**Degree of spin polarisation near the Fermi level and density of states near the Fermi level of crystals that contain platinum**

For 13 crystals that contain platinum, the degree of spin polarisation near the Fermi level and density of states near the Fermi level given below were obtained from PBEsol calculations performed with Quantum ESPRESSO.

| crystal | structure | degree of spin polarisation (%) | DOS within 0.2 eV of the Fermi level (states/eV per atom) |
|---|---|---|---|
| NiPt7 | P2/m | 22 | 1.69 |
| CoPt | CsCl type | 87 | 1.66 |
| Fe6NiPt | P-6m2 | 53 | 1.50 |
| Mn2Co3Pt | Cmmm | 3 | 1.42 |
| AlCoPtRu2 | I4mm | 0 | 1.23 |
| CoNiPt2 | Cmmm | 62 | 1.21 |
| Co2NiPt | Cmmm | 69 | 1.09 |
| Fe6PdPt | P4/mmm | 63 | 1.03 |
| Mn2Ni3Pt3 | Pmmm | 16 | 0.95 |
| Fe2Ni2AuPt3 | Pmm2 | 60 | 0.93 |
| CoPtSi | Pm | 43 | 0.76 |
| FePt | Imm2 | 42 | 0.76 |
| Fe3PtB4 | Imm2 | 64 | 0.62 |

We find no systematic dependence of the degree of spin polarisation near the Fermi level on the density of states near the Fermi level among these crystals.